What follows is a table of 10 films that contain niobium. For each, the work function, density of states near the Fermi level and surface energy come from calculations with PBE, carried out in GPAW.

| crystal | crystal structure | film | work function (eV) | DOS within 0.2 eV of the Fermi level (states/eV per atom) | surface energy (J/m²) |
|---|---|---|---|---|---|
| NbWMo2(010) | Cmm2 | 6.8 Å | 4.68 | 1.0 | 2.89 |
| NbMnB2(010) | Amm2 | 4.8 Å | 4.23 | 0.8 | 3.34 |
| TiNbB2(010) | Amm2 | 8.2 Å | 3.89 | 0.7 | 3.52 |
| TaNb2P3(11-20) | P-6m2 | 6.7 Å | 4.11 | 0.6 | 2.37 |
| TiNbN2(11-20) | P3m1 | 6.4 Å | 3.41 | 0.6 | 1.28 |
| ZrNbSi2(11-20) | R-3m | 3.7 Å | 4.14 | 0.6 | 1.77 |
| ScNbSi2(010) | Pmc2_1 | 15.6 Å | 3.72 | 0.6 | 1.91 |
| Nb3CN2(010) | Immm | 8.8 Å | 3.29 | 0.5 | 1.31 |
| Nb2CS(010) | Imm2 | 6.4 Å | 4.90 | 0.4 | 1.75 |
| NbC(0001) | P6_3/mmc | 6.7 Å | 3.63 | 0.3 | 1.74 |

There is a general tendency in the table for a higher density of states near the Fermi level to go along with a higher surface energy. Compare TiNbN2(11-20) and Nb2CS(010): the density of states near the Fermi level is higher for TiNbN2(11-20) (0.6 states/eV per atom, against 0.4 states/eV per atom), while the surface energy is lower (1.28 J/m², against 1.75 J/m²).